# Calculated Poisson's ratio, minimum optical phonon frequency and band gap of crystals of four elements

Below are 9 crystals of four elements. For each one, Quantum ESPRESSO calculations at the PBEsol level give the Poisson's ratio, minimum optical phonon frequency and band gap shown.

```
crystal             Poisson's ratio  min. optical phonon at Γ (cm⁻¹)  band gap (eV)
NaLaZr2O6 (P4/mmm)           0.2997                              −89          3.122
Cu2HgSiSe4 (I-42m)           0.3419                               34          0.000
Mg2Cd2Te3Se (Fmm2)           0.3552                               42          1.327
HfSiGe2O8 (Cmmm)             0.2617                               53          2.308
Cs2InAgF6 (Fm-3m)            0.3679                               56          1.913
Y2HfGeO7 (Cm)                0.3443                               94          4.302
LiInAgPd (F-43m)             0.3995                              121          0.000
Ba2NbAlO6 (Fm-3m)            0.2516                              136          3.068
Zr2HfTiN4 (P4/mmm)           0.2448                              167          0.000
```

Knowing the minimum optical phonon frequency of a crystal here tells you little about its Poisson's ratio. The minimum optical phonon frequency ranges from −89 cm⁻¹ for NaLaZr2O6 up to 167 cm⁻¹ for Zr2HfTiN4.

A minus sign in front of a frequency marks it as imaginary. Imaginary frequencies show that this form of the structure is not stable.